Table of electron mean free path at 300 K, phonon-limited resistivity at 300 K, c-axis product of resistivity and mean free path and density of states near the Fermi level, crystals of space group P6_3/mmc

Listed here are 8 crystals of space group P6_3/mmc together with their electron mean free path at 300 K, phonon-limited resistivity at 300 K, c-axis product of resistivity and mean free path and density of states near the Fermi level, each calculated with PBEsol in the unnamed plane-wave code.

| crystal | electron mean free path at 300 K (nm) | resistivity from phonons at 300 K (μΩ cm) | c-axis product of resistivity and mean free path (×10⁻¹⁶ Ω m²) | DOS within 0.2 eV of the Fermi level (states/eV per atom) |
|---|---|---|---|---|
| Cu | 37 | 2 | 6.985 | 0.3 |
| Au | 32 | 3 | 9.058 | 0.3 |
| CaIn2 | 23 | 26 | 93.572 | 0.2 |
| BaZnSi | 7 | 69 | 83.360 | 0.3 |
| Rh | 6 | 7 | 3.440 | 1.4 |
| RuB2 | 6 | 35 | 7.579 | 0.4 |
| Pd | 4 | 16 | 6.584 | 2.2 |
| SrPtAs | 3 | 52 | 71.890 | 0.7 |

Of the crystals in the table, Pd has the highest density of states near the Fermi level (2.2 states/eV per atom) and CaIn2 the lowest (0.2 states/eV per atom). On the whole, the electron mean free path at 300 K is shorter where the density of states near the Fermi level is higher, though the tendency is not strict. Cu and CaIn2 run against this tendency. Cu has the higher density of states near the Fermi level of the two (0.3 states/eV per atom against 0.2 states/eV per atom), yet its electron mean free path at 300 K is longer (37 nm against 23 nm).